# Work function and mean nearest-neighbour distance of films that contain carbon

Calculated values of the work function and mean nearest-neighbour distance for 10 films that contain carbon are collected in the table. The calculations used PBEsol in Quantum ESPRESSO 7.5.

```
crystal          crystal structure                     film  work function (eV)  mean nearest-neighbour distance (Å)
Sr2AuC(001)                      –  10 Å, Au at the surface                 2.9                                 2.65
Ti2InC(11-20)             P6_3/mmc                    4.7 Å                 3.8                                 2.25
WMoC(100)                   Pca2_1                   12.1 Å                 4.3                                 2.07
Ta3CN2(010)                   Amm2                   13.7 Å                 4.5                                 2.05
Ti4Al2CN(10-10)              P-3m1                   13.0 Å                 3.8                                 2.23
Si4C(11-20)                    R3m                    5.2 Å                 4.7                                 2.08
ZrTi2WC4(11-20)               R-3m                    7.8 Å                 3.9                                 2.09
Hf2Mo2CN(100)                 Cmmm                    7.0 Å                 3.8                                 2.11
Zr2SeC(11-20)                 R-3m                    3.5 Å                 3.4                                 2.24
LiC6(10-10)                 P6/mmm                    3.7 Å                 6.2                                 1.47
```

A larger work function mostly goes with a smaller mean nearest-neighbour distance in this table. The tendency does not hold for Ti2InC(11-20) and Zr2SeC(11-20): Ti2InC(11-20) has the larger work function, 3.8 eV against 3.4 eV, but a larger mean nearest-neighbour distance, 2.25 Å against 2.24 Å.